# Crystals that contain titanium: volume per atom and density

Below are volume per atom and density of 12 crystals that contain titanium, calculated with PBE using the unnamed plane-wave code. Only the mean atomic mass is not a calculated value. It follows from the formula.

| crystal | structure | volume per atom (Å³) | density (g/cm³) | mean atomic mass (u) |
|---|---|---|---|---|
| ZrTi3O8 | Cmmm | 11.24 | 4.5 | 30.23 |
| TiSn2O6 | C2/m | 12.55 | 5.6 | 42.36 |
| TiB2 | P6_3/mmc | 9.38 | 4.1 | 23.16 |
| ZrTi3C4 | Cmmm | 10.93 | 5.4 | 35.36 |
| Ti2H7 | Fm-3m | 5.54 | 3.4 | 11.42 |
| Ti5SiN6 | P4/mmm | 9.36 | 5.2 | 29.29 |
| Ti2BN | Cmcm | 10.19 | 4.9 | 30.14 |
| TiSi | zinc blende | 24.27 | 2.6 | 37.98 |
| Ti4H | P4mm | 19.47 | 3.3 | 38.50 |
| Y3Ti | Cu3Au type | 27.97 | 4.7 | 78.65 |
| TiTa2 | Immm | 18.09 | 12.5 | 136.59 |
| Ti4H | P6/mmm | 15.44 | 4.1 | 38.50 |

The volume per atom ranges from 5.54 Å³ for Ti2H7 to 27.97 Å³ for Y3Ti. The volume per atom and the mean atomic mass tend to move together: larger volume per atom, higher mean atomic mass. Compare TiSi and TiSn2O6: the volume per atom of TiSi is larger (24.27 Å³ against 12.55 Å³), while its mean atomic mass is lower (37.98 u against 42.36 u).